# Crystals that contain palladium: longitudinal speed of sound, shear modulus, elastic constant C13 and elastic constant C44

Listed here are 17 crystals that contain palladium together with their longitudinal speed of sound, shear modulus, elastic constant C13 and elastic constant C44, each obtained from a PBEsol calculation in VASP.

| crystal | longitudinal speed of sound (km/s) | shear modulus (GPa) | C13 (GPa) | C44 (GPa) |
|---|---|---|---|---|
| NiPd (P4/mmm) | 5.406 | 81.6 | 182.45 | 122.90 |
| V3Pd2 (I4/mmm) | 5.631 | 61.8 | 172.04 | 77.08 |
| FePd (P4/mmm) | 5.559 | 90.8 | 149.71 | 114.05 |
| PdPtTe4 (P-3m1) | 3.467 | 33.6 | 44.04 | 32.34 |
| CdPdF6 (R-3) | 3.197 | 16.6 | 28.35 | 30.84 |
| PdPtTe2 (P-3m1) | 3.776 | 22.5 | 95.27 | 18.81 |
| ThAl8Pd4 (I4/mmm) | 5.853 | 74.9 | 72.37 | 64.40 |
| LiPd (WC type) | 4.550 | 38.7 | 39.76 | 23.40 |
| Ca4PdS6 (R-3c) | 4.896 | 22.6 | 27.76 | 18.76 |
| PdS (P4_2/mmc) | 4.770 | 20.2 | 113.06 | 12.71 |
| CdPd (P4/mmm) | 4.266 | 45.9 | 128.18 | 77.58 |
| SrPd2O6 (P-31m) | 5.131 | 33.4 | 67.44 | 37.06 |
| Pd2NCl (P-4m2) | 4.625 | 24.5 | 104.26 | 10.70 |
| Na2PdC2 (P-3m1) | 4.878 | 21.6 | 16.37 | 9.30 |
| Zr3Pd5 (P4/mmm) | 4.884 | 49.4 | 118.00 | 51.70 |
| CaPd2Ge2 (I4/mmm) | 4.390 | 29.7 | 89.52 | 34.45 |
| ZrPd2Si2 (I4/mmm) | 5.787 | 60.6 | 150.93 | 66.10 |

At 122.90 GPa, the elastic constant C44 of NiPd is the highest listed here. The lowest value, 9.30 GPa, is that of Na2PdC2. Where the elastic constant C44 is higher, the shear modulus is mostly higher as well. CdPdF6 goes against this trend. Its elastic constant C44 is higher than that of Pd2NCl, 30.84 GPa against 10.70 GPa. Yet its shear modulus is lower, 16.6 GPa against 24.5 GPa. A further case of this kind is CdPd compared with ThAl8Pd4. Although CdPd has the higher elastic constant C44 of the two, at 77.58 GPa against 64.40 GPa, its shear modulus is lower, at 45.9 GPa against 74.9 GPa.